**Computed elastic constant C13, density and elastic constant C33: crystals that contain bismuth**

This table holds calculated elastic constant C13, density and elastic constant C33 of 12 crystals that contain bismuth. Method: CHGNet 0.3.0, program: the chgnet package.

```
crystal     structure  C13 (GPa)  density (g/cm³)  C33 (GPa)
LaScAlBiO6         R3      86.62             6.91        210
AlFe2BiO6          R3      91.04             6.44        171
Sc2TiBiO6          R3      97.88             5.79        149
La2FeBiO6         R-3      54.00             7.16        132
ScMn2BiO6          R3      80.04             6.21        129
Li2NbBiO6         R-3     110.15             5.78        123
Bi2SO2         I4/mmm      68.33             8.81        114
LaFe2BiO6          R3      52.36             7.27        105
ScFeBi2O6          R3      50.69             7.60        104
LaScFeBiO6         R3      64.55             6.82        100
Fe2RuBiO6          R3      75.52             7.06         92
Bi2TeO2        I4/mmm      54.04             9.15         86
```

Of all crystals here, Bi2TeO2 has the highest density and Li2NbBiO6 the lowest. Crystals with a higher elastic constant C13 mostly have a lower density. An exception: Bi2SO2 has a higher elastic constant C13 than La2FeBiO6 (68.33 GPa against 54.00 GPa), while its density is higher (8.81 g/cm³ against 7.16 g/cm³). La2FeBiO6 and Bi2TeO2 have nearly the same elastic constant C13, 54.00 GPa and 54.04 GPa, but their density differs clearly: 7.16 g/cm³ against 9.15 g/cm³.